This table holds calculated minimum direct gaps for 10 crystals that contain lead. The calculations used G0W0@LDA as implemented in ABINIT. The structures used here were first relaxed with PBE. The mean atomic mass requires no calculation beyond the formula.

| crystal | mean atomic mass (u) | minimum direct gap (eV) |
|---|---|---|
| SnPbO3 (cubic perovskite) | 74.78 | 3.51 |
| BaPbO2 (P4/mmm) | 94.13 | 1.34 |
| PbTiO3 (P4mm) | 60.61 | 4.40 |
| PbS (P6_3/mmc) | 119.63 | 2.13 |
| CsPbBr3 (cubic perovskite) | 115.96 | 2.80 |
| CsPbI3 (cubic perovskite) | 144.16 | 2.24 |
| CdPbF4 (P4/mmm) | 65.93 | 5.86 |
| PbTe (zinc blende) | 167.40 | 1.78 |
| ZrPbS3 (P4mm) | 78.92 | 2.68 |
| ZnPb2S3 (P3m1) | 95.99 | 2.37 |

Where the minimum direct gap is larger, the mean atomic mass is usually lower. Compare CsPbI3 and BaPbO2: minimum direct gap 2.24 eV against 1.34 eV, mean atomic mass 144.16 u against 94.13 u. Despite the larger minimum direct gap, CsPbI3 has the higher mean atomic mass. CdPbF4 has the largest minimum direct gap in the table (5.86 eV), and BaPbO2 has the smallest minimum direct gap (1.34 eV).